**The work function, energy above the bulk and mean nearest-neighbour distance of single layers as calculated**

I used VASP 6.6.1 with PBE+D3(BJ) to calculate the work function, energy above the bulk and mean nearest-neighbour distance of 8 single layers. The table collects the results.

| crystal | work function (eV) | energy above the bulk (J/m²) | mean nearest-neighbour distance (Å) |
|---|---|---|---|
| TiIN | 5.3 | 0.322 | 2.274 |
| Bi3Se4 | 4.5 | 0.389 | 2.903 |
| FeTe | 4.2 | 0.593 | 2.546 |
| AlPd4RuI2 | 4.7 | 0.491 | 2.711 |
| Ti2SeS2 | 4.6 | 0.426 | 2.338 |
| GaCuI4 | 5.0 | 0.265 | 2.802 |
| HfTiTe2Se2 | 4.9 | 0.522 | 2.663 |
| FeRuTeC | 4.2 | 0.620 | 2.177 |

For the crystals that contain iodine, 3 in all, the work function averages 5.0 eV, while the others average 4.5 eV. I find that a higher energy above the bulk usually goes with a smaller work function here. One deviation concerns HfTiTe2Se2 and Bi3Se4: with 0.522 J/m² against 0.389 J/m², HfTiTe2Se2 has the higher energy above the bulk, yet its work function, 4.9 eV, is larger than the 4.5 eV of Bi3Se4.